Calculations with MACE-MPA-0 in MACE 0.3.16 gave the mean nearest-neighbour distance and density of the 9 crystals that contain cadmium in this table. The mean atomic mass is not a calculated result. It follows from the formula.

| crystal | structure | mean nearest-neighbour distance (Å) | density (g/cm³) | mean atomic mass (u) |
|---|---|---|---|---|
| CdCuC2O6 | R-3 | 1.4856 | 4.5 | 29.6 |
| CdAgPO4 | Cmcm | 1.7773 | 5.7 | 45.0 |
| MgCd7O8 | Pm | 2.1643 | 6.0 | 58.7 |
| Li4Cd2GeSnS8 | Pm | 2.3842 | 3.2 | 43.8 |
| ZnCdSeS | I2_12_12_1 | 2.4618 | 4.8 | 72.2 |
| Mg3Zn4CdSe8 | Pm | 2.5288 | 4.3 | 67.4 |
| CdAu2Pt2Ge | P-6m2 | 2.7253 | 15.3 | 161.5 |
| Cd3Hg2Te3Se2 | R3m | 2.7754 | 6.2 | 127.9 |
| Cd3Pb | R-3m | 3.1507 | 8.7 | 136.1 |

The largest mean nearest-neighbour distance belongs to Cd3Pb, at 3.1507 Å, and the smallest mean nearest-neighbour distance to CdCuC2O6, at 1.4856 Å. Where the mean atomic mass is higher, the mean nearest-neighbour distance tends to be larger as well. CdAgPO4 breaks this tendency: its mean atomic mass is higher than that of Li4Cd2GeSnS8 (45.0 u against 43.8 u), yet its mean nearest-neighbour distance is smaller (1.7773 Å against 2.3842 Å).